**Mean nearest-neighbour distance and minimum direct gap across crystals that contain aluminium**

Below you'll find 15 crystals that contain aluminium with their mean nearest-neighbour distance and minimum direct gap. These are calculated values. The method was PBEsol, run in the unnamed plane-wave code.

```
crystal	mean nearest-neighbour distance (Å)	minimum direct gap (eV)
GaAlSb2 (P3m1)	2.653	0.24
AlAgSe2 (P6_3/mmc)	2.468	1.04
GaAlAs2 (P3m1)	2.451	0.81
AlIn2P3 (Imm2)	2.424	1.29
AlP (zinc blende)	2.369	3.15
GaAlP2 (P3m1)	2.359	1.51
BaZrAl2O6 (R32)	1.990	3.13
LuAlO3 (R-3c)	1.943	5.08
ZnAlGaO4 (R3m)	1.924	1.90
BaTiAl2O6 (R32)	1.920	1.69
ScAlO3 (R-3c)	1.911	4.00
NaAlO2 (P4_12_12)	1.895	3.63
Al2O3 (Cmcm)	1.871	4.47
Al2O3 (C2/m)	1.791	4.83
Al2O3 (Cmc2_1)	1.729	4.17
```

LuAlO3 has the largest minimum direct gap in the table, at 5.08 eV. GaAlSb2 has the smallest, at 0.24 eV. Crystals with a larger minimum direct gap mostly have a smaller mean nearest-neighbour distance. It is a tendency, not a strict rule. LuAlO3 and NaAlO2 go against this. LuAlO3 has the larger minimum direct gap, 5.08 eV against 3.63 eV. Yet its mean nearest-neighbour distance is larger, 1.943 Å against 1.895 Å. Only one element changes along GaAlP2 1.51 eV, GaAlAs2 0.81 eV, GaAlSb2 0.24 eV, going down a group. The minimum direct gap falls at each step.